# A comparison of change in volume per atom, maximum gap near the Fermi level and distance to the site's neighbours in chlorine-doped crystals that contain tellurium

In the following table, 9 chlorine-doped crystals that contain tellurium are compared by their change in volume per atom, maximum gap near the Fermi level and distance to the site's neighbours. These values come from calculations with rev-vdW-DF2 in VASP.

\begin{tabular}{lrrrrr}
\hline
crystal & crystal structure & defect & change in volume (\%) & max. gap near the Fermi level (eV) & mean distance to neighbours (Å) \\
\hline
GeSb2Te2Se2 & R3m & Cl-doped, cell of 28 atoms & 0.50 & 0.31 & 3.0813 \\
GeSb2Te3S & R3m & Cl-doped, cell of 28 atoms & 1.54 & 0.22 & 3.0146 \\
GeBi2Sb2Te7 & P3m1 & Cl-doped, cell of 36 atoms & 0.02 & 0.25 & 2.9940 \\
WMoTe3S & P3m1 & Cl-doped, cell of 24 atoms & 0.63 & 0.44 & 2.5687 \\
MoTeSe & P-6m2 & Cl-doped, cell of 24 atoms & 0.06 & 0.42 & 2.5444 \\
WMoTe2Se2 & P3m1 & Cl-doped, cell of 24 atoms & -0.59 & 0.43 & 2.5227 \\
WMoTe4 & P-3m1 & Cl-doped, cell of 36 atoms & -0.93 & 0.54 & 2.4954 \\
W2Mo2Te5Se3 & P3m1 & Cl-doped, cell of 36 atoms & -1.36 & 0.44 & 2.4878 \\
W4Te2Se3S3 & P3m1 & Cl-doped, cell of 36 atoms & -1.22 & 0.20 & 2.4865 \\
\hline
\end{tabular}

When the crystals are compared, those with a larger change in volume per atom usually also show a larger distance to the site's neighbours, though there may be exceptions. Cl-doped GeSb2Te3S and Cl-doped GeSb2Te2Se2 go against this tendency. Cl-doped GeSb2Te3S has the larger change in volume per atom of the two (1.54 % against 0.50 %), but its distance to the site's neighbours (3.0146 Å) is smaller than that of Cl-doped GeSb2Te2Se2 (3.0813 Å). Of the crystals in the table, Cl-doped GeSb2Te2Se2 has the largest distance to the site's neighbours, at 3.0813 Å, and Cl-doped W4Te2Se3S3 has the smallest distance to the site's neighbours, at 2.4865 Å. For the crystals that contain germanium, 3 in total, the mean distance to the site's neighbours is 3.0300 Å. For the rest it is 2.5176 Å.